The table below lists the ionisation energy, electron affinity and band gap of 8 films with (100) faces that contain tin, all of which were calculated with r2SCAN in the unnamed code.

```json
[
  {"crystal": "Sr2HfSnO6(100)", "crystal structure": "I4/m", "film": "5.8 Å", "ionisation energy (eV)": 5.61, "electron affinity (eV)": 2.06, "band gap (eV)": 3.6},
  {"crystal": "MgSn2Pb2Se5(100)", "crystal structure": "Imm2", "film": "8.3 Å", "ionisation energy (eV)": 4.60, "electron affinity (eV)": 3.34, "band gap (eV)": 1.3},
  {"crystal": "Si2Sn(100)", "crystal structure": "Imma", "film": "4.0 Å, H-capped", "ionisation energy (eV)": 4.98, "electron affinity (eV)": 3.38, "band gap (eV)": 1.6},
  {"crystal": "Si3Sn(100)", "crystal structure": "C2/m", "film": "6.6 Å, H-capped", "ionisation energy (eV)": 4.89, "electron affinity (eV)": 3.48, "band gap (eV)": 1.4},
  {"crystal": "Cd2SiSnP4(100)", "crystal structure": "I-4", "film": "5.8 Å", "ionisation energy (eV)": 4.95, "electron affinity (eV)": 3.81, "band gap (eV)": 1.1},
  {"crystal": "Sn2Te5(100)", "crystal structure": "C2/m", "film": "17.5 Å", "ionisation energy (eV)": 4.80, "electron affinity (eV)": 3.97, "band gap (eV)": 0.8},
  {"crystal": "IrSnSe(100)", "crystal structure": "P2_1/c", "film": "11.8 Å", "ionisation energy (eV)": 4.33, "electron affinity (eV)": 4.04, "band gap (eV)": 0.3},
  {"crystal": "Zn2GeSnAs4(100)", "crystal structure": "I-4", "film": "5.7 Å", "ionisation energy (eV)": 5.11, "electron affinity (eV)": 4.87, "band gap (eV)": 0.2}
]
```

The table suggests that a larger electron affinity goes, more often than not, with a smaller band gap. This tendency does not hold everywhere. Si2Sn(100) has a larger electron affinity than MgSn2Pb2Se5(100) (3.38 eV against 3.34 eV), yet its band gap of 1.6 eV is larger than the 1.3 eV of MgSn2Pb2Se5(100).